# Crystals of two elements: calculated net spin moments per atom

This table gives the net spin moments per atom of 12 crystals of two elements, as obtained from revPBE calculations carried out in GPAW 26.7.0. Before these calculations, the structures were relaxed with a different method, PBEsol. The column with the mean atomic mass contains no calculated values. These follow from the formula of each crystal.

\begin{tabular}{lrr}
\hline
crystal & mean atomic mass (u) & net moment per atom (μB) \\
\hline
GaFe2 (P6/mmm) & 60 & 0.00 \\
MnTe (NiAs type) & 91 & 0.00 \\
MnN (I4/mmm) & 34 & 0.00 \\
NiF2 (rutile) & 32 & 0.00 \\
TiAu2 (I4/mmm) & 147 & 0.11 \\
VPt3 (Cu3Au type) & 159 & 0.32 \\
NiPd (P-3m1) & 83 & 0.50 \\
TiF2 (fluorite) & 29 & 0.67 \\
Co5Cu3 (Fmm2) & 61 & 1.03 \\
Fe2Si (P6\_3/mmc) & 47 & 1.07 \\
Mn3Sn (P6\_3/mmc) & 71 & 1.23 \\
FeCo (CsCl type) & 57 & 2.19 \\
\hline
\end{tabular}

Averaged over the 3 crystals that contain iron, the net spin moment per atom is 1.09 μB. For the others, the mean is 0.43 μB. For these crystals, the net spin moment per atom and the mean atomic mass appear to vary independently of each other.